The mean nearest-neighbour distance, density of states near the Fermi level and density shown below were computed for 14 crystals of two elements using revPBE in SIESTA 5.4.2. Note that the mean atomic mass is determined by the composition, not by the calculations.

```
crystal              mean atomic mass (u)  mean nearest-neighbour distance (Å)  DOS within 0.2 eV of the Fermi level (states/eV per atom)  density (g/cm³)
LiMg (P4/mmm)                        15.6                               3.0021                                                       0.42             1.25
SiC (Imm2)                           20.0                               1.8057                                                       0.25             3.06
TiH2 (I4/mmm)                        16.6                               1.9265                                                       0.52             3.77
Ti2N (rutile)                        36.6                               2.0914                                                       0.51             4.80
AlCu (R-3m)                          45.3                               2.6345                                                       0.32             5.37
YZn (CsCl type)                      77.1                               3.1098                                                       1.14             5.53
TiCu (P4/nmm)                        55.7                               2.6221                                                       0.62             6.29
Zr3Cu (Cu3Au type)                   84.3                               3.0703                                                       1.30             6.84
Co2Cu (P4/mmm)                       60.5                               2.4001                                                       1.48             7.15
AlRh (CsCl type)                     64.9                               2.6109                                                       0.30             7.87
CoCu2 (P-3m1)                        62.0                               2.5413                                                       0.77             8.64
ZrRh (CsCl type)                     97.1                               2.8662                                                       0.98             8.89
LuNi2 (cubic Laves)                  97.5                               2.6560                                                       0.71            10.84
Pd3Pt (Cu3Au type)                  128.6                               2.7995                                                       2.02            13.76
```

The density of states near the Fermi level ranges from 0.25 states/eV per atom for SiC to 2.02 states/eV per atom for Pd3Pt. In most cases, a crystal with a higher mean atomic mass than another also has a higher density of states near the Fermi level. An example of an exception is provided by LuNi2 and Co2Cu. The mean atomic mass is higher for LuNi2 (97.5 u) than for Co2Cu (60.5 u), but the density of states near the Fermi level is lower for LuNi2, at 0.71 states/eV per atom against 1.48 states/eV per atom.